# Crystals of the Cu3Au type: mean nearest-neighbour distance and density of states near the Fermi level

For this report, the mean nearest-neighbour distance and density of states near the Fermi level of 6 crystals of the Cu3Au type were calculated with vdW-DF-C09 using SIESTA, and the results are collected in the following table.

\begin{tabular}{lrr}
\hline
crystal & mean nearest-neighbour distance (Å) & DOS within 0.2 eV of the Fermi level (states/eV per atom) \\
\hline
Sc3In & 3.1558 & 1.8 \\
InPt3 & 2.8343 & 0.8 \\
LaIn3 & 3.3407 & 0.5 \\
ScGa3 & 2.8823 & 0.5 \\
YIn3 & 3.2396 & 0.4 \\
InAg3 & 2.9308 & 0.3 \\
\hline
\end{tabular}

The two ends of the range of mean nearest-neighbour distance are LaIn3, with the largest mean nearest-neighbour distance of 3.3407 Å, and InPt3, with the smallest mean nearest-neighbour distance of 2.8343 Å. For these crystals, the mean nearest-neighbour distance and the density of states near the Fermi level vary without any clear connection to each other.